VASP 6.6.1 was used to compute the electron affinity, ionisation energy and band gap of 6 films that contain nitrogen with r2SCAN. The table collects the results. The structures themselves were not relaxed here. That was done before, with PBEsol.

| crystal | crystal structure | film | electron affinity (eV) | ionisation energy (eV) | band gap (eV) |
|---|---|---|---|---|---|
| AlB2N3(110) | – | 8 Å, Al at the surface | 2.5 | 2.82 | 0.334 |
| Li2ZrN2(10-11) | P-3m1 | 10.0 Å | 2.0 | 3.57 | 1.563 |
| ScAlN2(010) | Pmmn | 4.4 Å | 2.0 | 3.99 | 1.957 |
| B2PN(11-20) | R3m | 8.7 Å | 4.5 | 4.95 | 0.488 |
| AlBN2(11-20) | R3m | 8.5 Å | 2.2 | 5.19 | 2.961 |
| Ga2PN(100) | Pmn2_1 | 7.0 Å | 3.5 | 5.84 | 2.309 |

The band gap ranges from 0.334 eV for AlB2N3(110) up to 2.961 eV for AlBN2(11-20). In most cases, the crystal with the larger band gap also has the higher ionisation energy. Not every crystal fits. Li2ZrN2(10-11) has a larger band gap than B2PN(11-20), 1.563 eV against 0.488 eV. Yet its ionisation energy is lower, 3.57 eV against 4.95 eV.